This file covers 10 point defects in crystals that contain gallium. Their outward shift of the neighbours, defect formation energy and maximum shift of a host atom are results of calculations with MACE-MPA-0+D3(BJ) in MACE 0.3.16, not measured values.

| crystal | crystal structure | defect | mean outward shift of neighbours (Å) | defect formation energy (eV) | max. shift of a host atom (Å) |
|---|---|---|---|---|---|
| Ga3InSe4 | P2_1/m | In vacancy, cell of 31 atoms | −0.43 | 2.1 | 1.4 |
| Ga6AsP5 | P3m1 | P vacancy (site 3 of 5), cell of 35 atoms | −0.41 | 2.8 | 0.6 |
| AlGaSbAs | R3m | Ga vacancy, +0.8% biaxial strain in the (0001) plane, cell of 27 atoms | −0.32 | 1.9 | 0.4 |
| Al2Ga3AsP4 | Imm2 | Ga vacancy (next to 2 As and 2 P), cell of 29 atoms | −0.29 | 2.8 | 0.5 |
| Ga2In2TeSe3 | P3m1 | In-on-Te antisite, cell of 32 atoms | −0.28 | 1.2 | 0.3 |
| Al2GaAs2P | Cm | Al vacancy (next to 2 As and 2 P), cell of 35 atoms | −0.27 | 3.5 | 0.5 |
| GaInO3 | Cm | Ga-on-In antisite (6-fold site), cell of 30 atoms | −0.03 | −0.7 | 0.3 |
| GaIn3Se3S | P3m1 | Se-on-S antisite, cell of 32 atoms | 0.04 | 0.1 | 0.0 |
| GaIn2P3 | P3m1 | In-on-Ga antisite, cell of 24 atoms | 0.12 | 0.3 | 0.1 |
| Ga2TeSe | – | Se-on-Ga antisite (next to 1 Ga and 3 Te), sheet, cell of 64 atoms | 0.18 | 1.8 | 0.3 |

Crystals with a larger outward shift of the neighbours tend to have a smaller maximum shift of a host atom, although the relation is not strict. The Se-on-Ga antisite in Ga2TeSe and the Se-on-S antisite in GaIn3Se3S run against the tendency: with an outward shift of the neighbours of 0.18 Å against 0.04 Å, the Se-on-Ga antisite in Ga2TeSe has the larger outward shift of the neighbours, whereas its maximum shift of a host atom, 0.3 Å against 0.0 Å, is larger.